# Results for films that contain niobium: density of states near the Fermi level and work function

For 10 films that contain niobium, density of states near the Fermi level and work function were calculated with r2SCAN+SOC in the unnamed code. The table sums up what came out. Structural relaxation was done separately and earlier, with r2SCAN.

| crystal | crystal structure | film | DOS within 0.2 eV of the Fermi level (states/eV per atom) | work function (eV) |
|---|---|---|---|---|
| NbWCN(11-20) | P3m1 | 4.4 Å | 0.7 | 4.2 |
| Zr3NbC2N2(11-20) | R-3m | 8.1 Å | 0.4 | 2.9 |
| Nb4O5(001) | P4_2/nmc | 7.2 Å | 0.2 | 4.1 |
| NbWSi2C4(11-20) | P3m1 | 6.3 Å | 0.2 | 4.3 |
| Nb8Ru(101) | I4/mmm | 12.3 Å | 0.9 | 3.6 |
| TiNb2N3(010) | Cmcm | 15.3 Å | 0.4 | 3.7 |
| HfTaNbC3(100) | Imm2 | 9.5 Å | 0.3 | 3.7 |
| Nb3S4(0001) | P6_3/m | 5.0 Å | 0.4 | 4.3 |
| NbW8(100) | I4/mmm | 19.0 Å | 0.5 | 4.4 |
| Nb5W2(100) | I4/mmm | 8.0 Å | 0.9 | 3.7 |

Knowing the work function of a crystal here tells you little about its density of states near the Fermi level.